**Density and volume per atom for a set of crystals that contain tin**

For 12 crystals that contain tin, density and volume per atom were calculated with r2SCAN using VASP. The results are given below. Mean atomic mass is given for reference and is fixed by the formula of each crystal.

```
crystal             density (g/cm³)  mean atomic mass (u)  volume per atom (Å³)
In4Au4SnSb3 (Amm2)              9.6                144.26                  25.0
Hf2GeSnO8 (Imm2)                8.1                 56.36                  11.6
ZrTiSnPbO6 (Pmm2)               6.8                 56.10                  13.7
Ge5Sn3 (R3)                     6.0                 89.91                  25.0
ZnIn2SnSb4 (Amm2)               5.6                112.60                  33.4
Si3Sn3N8 (R3)                   5.4                 39.46                  12.2
Sn6SeS5 (P-3m1)                 5.3                 79.29                  24.9
MgSnO2 (R3m)                    4.7                 43.75                  15.4
CdSn3Te4 (P-43m)                4.7                122.37                  43.3
SnTe (zinc blende)              4.4                123.16                  46.1
Si5Ge3Sn4 (Cm)                  4.3                 69.43                  26.9
LiSnP (P4/nmm)                  3.9                 52.21                  22.1
```

- Of all entries, SnTe shows the largest volume per atom (46.1 Å³) and Hf2GeSnO8 the smallest (11.6 Å³).
- A higher mean atomic mass mostly goes with a larger volume per atom in this table.
- Compared with MgSnO2, Hf2GeSnO8 has a higher mean atomic mass (56.36 u against 43.75 u) but a smaller volume per atom (11.6 Å³ against 15.4 Å³), contrary to the tendency.
- The mean volume per atom is 13.6 Å³ among the 3 crystals that contain oxygen and 28.8 Å³ among the rest.

Limitation: calculations like these say nothing about whether every crystal listed can be made. Several exist only on paper.